### Computed volume per atom and maximum atomic spin moment across crystals that contain europium

For 8 crystals that contain europium, the volume per atom and maximum atomic spin moment shown below come from calculations with PBEsol, run in the unnamed code.

<table>
<tr><th>crystal</th><th>structure</th><th>volume per atom (Å³)</th><th>max. spin moment of an atom (μB)</th></tr>
<tr><td>EuBi3</td><td>P4/mmm</td><td>29.809</td><td>6.80</td></tr>
<tr><td>EuCd2As2</td><td>P-3m1</td><td>23.947</td><td>6.77</td></tr>
<tr><td>KEuHfWO6</td><td>F-43m</td><td>12.905</td><td>6.73</td></tr>
<tr><td>Eu3Zn6As4P2</td><td>C2/m</td><td>20.109</td><td>6.71</td></tr>
<tr><td>EuZn2P2</td><td>P-3m1</td><td>18.805</td><td>6.68</td></tr>
<tr><td>EuAl2GaPt</td><td>I4mm</td><td>19.198</td><td>6.64</td></tr>
<tr><td>EuSi3</td><td>Cu3Au type</td><td>17.195</td><td>6.41</td></tr>
<tr><td>EuZrC4</td><td>C2/m</td><td>12.774</td><td>6.36</td></tr>
</table>

Looking at maximum atomic spin moment alone, EuBi3 leads with 6.80 μB, and EuZrC4 trails with 6.36 μB. As a rule, maximum atomic spin moment and volume per atom rise together in this table. Not every pair fits. With a maximum atomic spin moment of 6.73 μB, KEuHfWO6 is ahead of EuAl2GaPt at 6.64 μB, but its volume per atom of 12.905 Å³ is smaller than the 19.198 Å³ of EuAl2GaPt.